### Elastic constant C13, formation energy and elastic constant C33 across crystals that contain rubidium

I ran PET-OMAD-S calculations in UPET on 8 crystals that contain rubidium, and the table below collects their elastic constant C13, formation energy and elastic constant C33.

| crystal | C13 (GPa) | formation energy (eV/atom) | C33 (GPa) |
|---|---|---|---|
| RbLuSe2 (R-3m) | 22 | −1.5581 | 79.14 |
| RbLaAsCl (R3m) | 16 | −1.4518 | 50.16 |
| RbInSe2 (R-3m) | 24 | −0.8282 | 68.23 |
| RbTiCuN2 (P-4m2) | 26 | −0.6529 | 123.07 |
| RbTi2PC (P4mm) | 22 | −0.4196 | 63.45 |
| RbAu3Se2 (P-3m1) | 11 | −0.3566 | 9.97 |
| RbLiH2 (P4/mmm) | 6 | −0.0285 | 41.15 |
| Rb3Ag3Bi2 (P-6m2) | 10 | 0.1446 | 17.09 |

The formation energy is highest for Rb3Ag3Bi2 and lowest for RbLuSe2, at 0.1446 eV/atom and −1.5581 eV/atom respectively. The formation energy and the elastic constant C33 tend to move in opposite directions in this table. I note an exception in RbTiCuN2 and RbLaAsCl. The formation energy is −0.6529 eV/atom for RbTiCuN2 and −1.4518 eV/atom for RbLaAsCl, and the elastic constant C33 is 123.07 GPa and 50.16 GPa, so the elastic constant C33 of RbTiCuN2 is higher.